# Minimum direct gap and formation energy of crystals that contain zirconium

I ran PBEsol calculations in VASP for 12 crystals that contain zirconium, and the table collects their minimum direct gap and formation energy. Mean atomic masses are not from the calculations but from the formulas.

| crystal | mean atomic mass (u) | minimum direct gap (eV) | formation energy (eV/atom) |
|---|---|---|---|
| BaSrZr2O6 (Cmmm) | 50 | 3.324 | -3.383 |
| Zr2TiO6 (I4/mmm) | 36 | 1.497 | -3.284 |
| SrMgZrHfO6 (Pmm2) | 48 | 3.212 | -3.183 |
| Zr2Hf2GeO10 (R-3m) | 51 | 2.421 | -3.066 |
| ZrTi2GeO8 (Cmm2) | 32 | 1.577 | -2.846 |
| ZrTi2SnO8 (P-4m2) | 36 | 2.538 | -2.788 |
| Ca2ZrSnO6 (Amm2) | 39 | 3.253 | -2.768 |
| Zr2SiGeO8 (Cmmm) | 34 | 1.266 | -2.767 |
| ZrTi2Pb3O9 (Cmm2) | 64 | 2.571 | -2.468 |
| ZrGe2O6 (Immm) | 37 | 0.915 | -1.863 |
| ZrPtSn2S8 (C2/m) | 65 | 0.694 | -0.662 |
| ZrSn2N4 (Pm) | 55 | 0.754 | -0.372 |

The highest formation energy in the table belongs to ZrSn2N4 (-0.372 eV/atom), the lowest to BaSrZr2O6 (-3.383 eV/atom). Where the minimum direct gap is larger, the formation energy is usually lower. One exception is Ca2ZrSnO6: its minimum direct gap is larger than that of Zr2TiO6 (3.253 eV against 1.497 eV), yet its formation energy is higher (-2.768 eV/atom against -3.284 eV/atom). Of the entries, 4 contain tin. Their mean formation energy is -1.647 eV/atom, while the other crystals come to -2.857 eV/atom.